Density and bulk modulus in a set of crystals that contain selenium

We calculated the density and bulk modulus of 12 crystals that contain selenium with MACE-MPA-0, using MACE. The results are summarized in the table.

```
crystal             density (g/cm³)  bulk modulus (GPa)
MgZnCdHgSe4 (Pm)               5.35               43.70
KHgSe (C2/m)                   5.51               22.76
In2CuAsSe2 (I-4m2)             5.42               50.79
Mg2CdSe2S (Imm2)               3.62               47.50
Rb3KSeS4 (R3m)                 2.64               13.06
GaSbSe3 (Cc)                   4.74               18.37
CaMg3Se4 (Cm)                  3.05               42.46
Zn2SeS (R3m)                   4.57               62.28
MgZnSe2 (Pmc2_1)               4.03               49.18
Cu4SeSO10 (Cm)                 4.21               62.22
Zn4Cd2Se3S3 (Cm)               4.75               54.02
Cu2HgSiTe3Se (Cm)              6.14               46.51
```

Of all entries, Rb3KSeS4 shows the lowest bulk modulus, 13.06 GPa, while Zn2SeS shows the highest, 62.28 GPa. Knowing the density of a crystal here says little about its bulk modulus. Compare GaSbSe3 (density 4.74 g/cm³, bulk modulus 18.37 GPa) with Zn4Cd2Se3S3 (density 4.75 g/cm³, bulk modulus 54.02 GPa): the first property is nearly equal, the second is not.